Table of ionisation energy, electron affinity and band gap for films with (11-20) faces that contain nitrogen

Listed here are 12 films with (11-20) faces that contain nitrogen with their ionisation energy, electron affinity and band gap. The values come from calculations with HSE06@PBE, run in GPAW. All structures were first relaxed with PBE.

| crystal | crystal structure | film | ionisation energy (eV) | electron affinity (eV) | band gap (eV) |
|---|---|---|---|---|---|
| GaInN2(11-20) | R3m | 6.8 Å | 6.2 | 4.52 | 1.65 |
| InAlN2(11-20) | P3m1 | 5.0 Å | 5.9 | 4.25 | 1.68 |
| Ga2PN(11-20) | – | 8 Å, N at the surface | 5.8 | 3.96 | 1.81 |
| Al5In2N7(11-20) | – | 11 Å, In at the surface | 5.9 | 3.68 | 2.20 |
| ZnSiN2(11-20) | P3m1 | 10.7 Å | 6.1 | 3.70 | 2.36 |
| Al5B5As2N8(11-20) | – | 7 Å, As at the surface | 5.9 | 3.49 | 2.42 |
| AlBPN(11-20) | P3m1 | 7.9 Å | 5.6 | 3.18 | 2.45 |
| Li4IN(11-20) | R-3m | 7.7 Å | 4.7 | 2.04 | 2.68 |
| Al3B3PN5(11-20) | – | 9 Å, P at the surface | 6.1 | 3.27 | 2.87 |
| GaAlN2(11-20) | P3m1 | 9.5 Å | 6.7 | 3.22 | 3.49 |
| CaCN2(11-20) | R-3m | 5.6 Å | 4.9 | 1.42 | 3.50 |
| AlN(11-20) | wurtzite | 6.3 Å | 6.7 | 2.73 | 4.02 |

Crystals with a larger electron affinity tend to have a smaller band gap. Compared with AlBPN(11-20), Al3B3PN5(11-20) has a larger electron affinity, 3.27 eV against 3.18 eV. Even so, its band gap of 2.87 eV is larger than that of AlBPN(11-20), 2.45 eV. Close in electron affinity at 3.18 eV and 3.22 eV, AlBPN(11-20) and GaAlN2(11-20) stand well apart in band gap, at 2.45 eV and 3.49 eV.